## Results for crystals that contain caesium: band gap and effective electron mass

Calculations with MS2 in VASP gave the band gap and effective electron mass shown below for 10 crystals that contain caesium. Structural relaxation was done separately, with r2SCAN, prior to these calculations. The mean atomic mass is given for reference. It comes from the formula, not from the calculations.

```
crystal	mean atomic mass (u)	band gap (eV)	electron mass (mₑ)
CsSnIBr2 (P4/mmm)	107.7	0.33	0.070
CsSnBr2Cl (P4/mmm)	89.4	0.57	0.120
Cs2Sn2Br3Cl3 (Pmm2)	84.9	0.98	0.245
Cs2Cd2Br3Cl3 (Pmm2)	83.7	1.56	0.220
Cs3LaBr6 (Fm-3m)	101.7	4.74	0.481
Cs3LuBr6 (Fm-3m)	105.3	4.79	0.408
Cs3YBr6 (Fm-3m)	96.7	4.80	0.426
Cs2Ba2Br3Cl3 (Pmm2)	88.7	4.84	0.467
Cs2Ca2Br3Cl3 (Pmm2)	69.2	5.44	0.380
CsNaBeF4 (P6_3)	34.4	6.86	0.580
```

The band gap is largest for CsNaBeF4, at 6.86 eV, and smallest for CsSnIBr2, at 0.33 eV. Most crystals with a larger band gap also show a larger effective electron mass. The tendency does not hold for Cs2Ca2Br3Cl3 and Cs3LaBr6. Although Cs2Ca2Br3Cl3 has the larger band gap, 5.44 eV against 4.74 eV, its effective electron mass of 0.380 mₑ is smaller than the 0.481 mₑ of Cs3LaBr6. Mean band gap: 0.63 eV for the 3 crystals that contain tin, 4.72 eV for the rest.